## Density of states near the Fermi level and volume per atom of crystals of space group I4/mmm that contain platinum, calculated values

Using PBEsol in VASP 6.6.1, we calculated the density of states near the Fermi level and volume per atom of 11 crystals of space group I4/mmm that contain platinum, which the table below summarizes.

| crystal | DOS within 0.2 eV of the Fermi level (states/eV per atom) | volume per atom (Å³) |
|---|---|---|
| Ag2PtH4 | 0.0 | 10.5 |
| Cu8Pt | 0.3 | 11.8 |
| Au8Pt | 0.3 | 16.7 |
| Pt2BC2 | 0.4 | 10.3 |
| Ta3Pt4 | 0.5 | 16.2 |
| Hf3Pt4 | 0.6 | 17.6 |
| HfCo2Pt2 | 0.9 | 15.1 |
| LiPt8 | 1.0 | 14.6 |
| PtRhRu2 | 1.2 | 13.8 |
| AuPt2 | 1.3 | 15.6 |
| PdPt2 | 1.9 | 14.8 |

The highest density of states near the Fermi level in the set belongs to PdPt2, at 1.9 states/eV per atom, while Ag2PtH4 has the lowest density of states near the Fermi level, at 0.0 states/eV per atom. No systematic trend connects the density of states near the Fermi level with the volume per atom in the table.